### Work function and surface energy for a set of films that contain antimony

This table holds 13 films that contain antimony. For each one it gives the work function and surface energy, as calculated with PBE in CP2K 2026.2.

```
crystal         crystal structure    film  work function (eV)  surface energy (J/m²)
AlNi2Sb(100)               Pmn2_1   3.9 Å                 4.5                   1.19
Al2Ni3Sb2(010)                 Cm   3.9 Å                 4.4                   1.09
NiSb2(010)                   Pnnm  12.8 Å                 4.6                   0.76
PtSb2(001)                   Pa-3   9.8 Å                 4.7                   0.75
Li2PtSb(110)                F-43m   4.5 Å                 3.7                   0.58
ScSb(001)               rock salt  14.7 Å                 4.5                   0.55
BaPtSb(11-20)               P-6m2   4.6 Å                 3.4                   0.51
In2SbP(11-20)                R-3m   8.0 Å                 4.2                   0.46
Sb2Te2Se(010)                  Cm   6.3 Å                 4.7                   0.37
NaZnSb(100)                P4/nmm  11.2 Å                 3.6                   0.34
CdNiSb4(001)               P2_1/c   9.9 Å                 4.1                   0.31
SnSb(001)               rock salt  15.5 Å                 4.4                   0.28
HfZnSb2(11-20)                R3m   9.0 Å                 4.6                  -0.25
```

No clear pattern connects the work function with the surface energy in this table. Split the table in two. The 3 crystals that contain platinum have a mean work function of 3.9 eV. The remaining ones average 4.4 eV.